# Crystals of space group Imm2 compared by mean nearest-neighbour distance, bulk modulus and shear modulus

For 17 crystals of space group Imm2, the mean nearest-neighbour distance, bulk modulus and shear modulus were calculated with MACE-MPA-0 using MACE 0.3.16, and the results are collected below.

| crystal | mean nearest-neighbour distance (Å) | bulk modulus (GPa) | shear modulus (GPa) |
|---|---|---|---|
| YScInN3 | 2.3092 | 171.75 | 105.8 |
| VCrP2 | 2.3420 | 163.64 | 103.3 |
| TaNbCS | 2.3245 | 189.57 | 90.5 |
| ZrTiNbN3 | 2.1820 | 267.44 | 90.0 |
| Hf2Ti4TaNbO16 | 1.9692 | 180.84 | 82.2 |
| HfNb3O8 | 2.0345 | 212.77 | 77.0 |
| NbIrRu2O8 | 1.9926 | 236.82 | 61.8 |
| Si9C | 2.1969 | 75.64 | 43.6 |
| Al3As2P | 2.4104 | 89.23 | 38.9 |
| In4AgAu3O8 | 2.1149 | 105.25 | 35.7 |
| MgZn4S5 | 2.3671 | 67.56 | 27.6 |
| AlGa2Sb3 | 2.6817 | 50.84 | 25.7 |
| AlGa4Sb5 | 2.6830 | 50.02 | 25.5 |
| CeZnCu | 2.7517 | 65.93 | 23.8 |
| NiPtRuSi6 | 2.3975 | 153.97 | 23.2 |
| In3SbPN | 2.4547 | 66.05 | 20.1 |
| ZnCdHgTe3 | 2.7903 | 37.69 | 14.8 |

Crystals with a higher bulk modulus mostly have a higher shear modulus as well. It does not hold for NbIrRu2O8 and VCrP2. Here the crystal with the higher bulk modulus, NbIrRu2O8 (236.82 GPa against 163.64 GPa), is also the one whose shear modulus is lower (61.8 GPa against 103.3 GPa). Looking at the shear modulus, ZnCdHgTe3 is at the low end of the table with 14.8 GPa and YScInN3 at the high end with 105.8 GPa.